Using Quantum ESPRESSO 7.5 at the PBE level, we obtained the minimum direct gaps of 11 crystals of space group Pmn2_1, as listed below. The mean atomic mass is not a calculated quantity but follows directly from the chemical formula.

| crystal | mean atomic mass (u) | minimum direct gap (eV) |
|---|---|---|
| FeTeSe | 87 | 0.59 |
| TaNbS5 | 62 | 0.96 |
| Li3AsO4 | 20 | 4.38 |
| ZrTiO4 | 34 | 3.36 |
| In2TeS | 97 | 1.19 |
| CdHgS2 | 94 | 0.19 |
| RuTeSe | 103 | 0.83 |
| LiAgF2 | 38 | 1.66 |
| InHO2 | 37 | 1.77 |
| CdPbSe2 | 119 | 1.31 |
| Li3SbO4 | 26 | 2.79 |

Across the table, minimum direct gap and mean atomic mass broadly move in opposite directions. For CdPbSe2 and FeTeSe, the trend does not hold: the minimum direct gap is 1.31 eV for CdPbSe2 and 0.59 eV for FeTeSe, whereas the mean atomic mass is 119 u and 87 u, respectively, so the mean atomic mass of CdPbSe2 is higher. The 4 crystals that contain oxygen have a mean minimum direct gap of 3.08 eV, compared with 0.96 eV for the rest.